This table holds calculated work function and layer spacing for 8 sheets that contain carbon. The method is PBE+D3(BJ), the program VASP.

```json
[
  {"crystal": "YCI", "form": "2 layers", "work function (eV)": 4.362, "layer spacing (Å)": 10.37},
  {"crystal": "GaCBr", "form": "turned 180°, Br over Ga", "work function (eV)": 5.500, "layer spacing (Å)": 10.19},
  {"crystal": "YCBr", "form": "2 layers", "work function (eV)": 4.547, "layer spacing (Å)": 9.81},
  {"crystal": "Sc4CCl4O", "form": "2 layers", "work function (eV)": 4.349, "layer spacing (Å)": 8.81},
  {"crystal": "Nb2CS2", "form": "3 layers", "work function (eV)": 5.587, "layer spacing (Å)": 8.47},
  {"crystal": "WTeC", "form": "3 layers", "work function (eV)": 4.293, "layer spacing (Å)": 7.48},
  {"crystal": "LiC12", "form": "2 layers", "work function (eV)": 3.290, "layer spacing (Å)": 6.98},
  {"crystal": "NbSbC2", "form": "parallel, Sb over Nb", "work function (eV)": 4.750, "layer spacing (Å)": 6.20}
]
```

The largest layer spacing in the table belongs to YCI, 10.37 Å, the smallest to NbSbC2, 6.20 Å. No clear link between layer spacing and work function appears in these data.